For 6 crystals that contain chlorine, the width of the top valence band and density given here were calculated with PBE, using the unnamed code. The mean atomic mass is included for reference. It is derived from the composition, not calculated.

| crystal | structure | top valence band width (eV) | mean atomic mass (u) | density (g/cm³) |
|---|---|---|---|---|
| TlCl | CsCl type | 1.78 | 120 | 6.71 |
| CsCl | CsCl type | 0.95 | 84 | 3.76 |
| ScCl3 | ReO3 type | 0.65 | 38 | 2.03 |
| BaHCl | P4/nmm | 0.41 | 58 | 4.07 |
| RbCl | rock salt | 0.29 | 60 | 2.67 |
| KCl | zinc blende | 0.03 | 37 | 1.40 |

Taken as a whole, the data suggest that a higher density is usually accompanied by a higher mean atomic mass. BaHCl and CsCl illustrate that the relation is not strict: BaHCl has the higher density of the two (4.07 g/cm³ against 3.76 g/cm³), yet the lower mean atomic mass (58 u against 84 u). CsCl has heavier atoms than BaHCl and is nevertheless less dense. The explanation lies in the space they occupy, with a volume per atom of 37.2 Å³ compared with 23.6 Å³. At the upper end of the density values stands TlCl, with 6.71 g/cm³. At the lower end stands KCl, with 1.40 g/cm³. PBE usually gives volumes slightly larger than measured ones, and hence densities that are slightly too low.